# Crystals that contain tellurium: elastic constant C33, density of states near the Fermi level, elastic constant C44 and Poisson's ratio

I used the unnamed code with PBE+D3(BJ) to calculate the elastic constant C33, density of states near the Fermi level, elastic constant C44 and Poisson's ratio of 13 crystals that contain tellurium, and the table lists the results.

```
crystal     structure  C33 (GPa)  DOS within 0.2 eV of the Fermi level (states/eV per atom)  C44 (GPa)  Poisson's ratio
ZrTeSe           P3m1       51.4                                                      0.255         18           0.2050
TiTeSe           P3m1       55.0                                                      0.417         22           0.2215
In2Te3           R-3m       55.8                                                      0.271         13           0.3246
PtMoTe2Se2       P3m1       58.4                                                      0.469         22           0.2554
HfTiTe4         P-3m1       59.6                                                      0.393         25           0.2077
ZrTe2       CdI2 type       62.7                                                      0.339         25           0.1974
PtSnTe4          P3m1       64.2                                                      0.445         10           0.3503
ReWTeS3          P3m1       68.1                                                      0.348         18           0.2269
ReTeS           P-6m2       68.9                                                      0.874         26           0.3127
ReTeS          P6_3mc       69.4                                                      0.777         21           0.2562
Nb2Te3Se         P3m1       73.9                                                      1.042          5           0.3402
Re2TeSe2S        P3m1       74.6                                                      0.751         19           0.2742
Ni2TeSe          P4mm       78.8                                                      0.908         29           0.2624
```

At 1.042 states/eV per atom, the density of states near the Fermi level of Nb2Te3Se is the highest in the set. The lowest density of states near the Fermi level belongs to ZrTeSe, with 0.255 states/eV per atom. As a tendency, the density of states near the Fermi level and the elastic constant C33 rise together: the crystals whose density of states near the Fermi level is higher are mostly those whose elastic constant C33 is higher. Compared with ReWTeS3, PtMoTe2Se2 has a higher density of states near the Fermi level, 0.469 states/eV per atom against 0.348 states/eV per atom. Its elastic constant C33, however, is lower: 58.4 GPa for PtMoTe2Se2 and 68.1 GPa for ReWTeS3.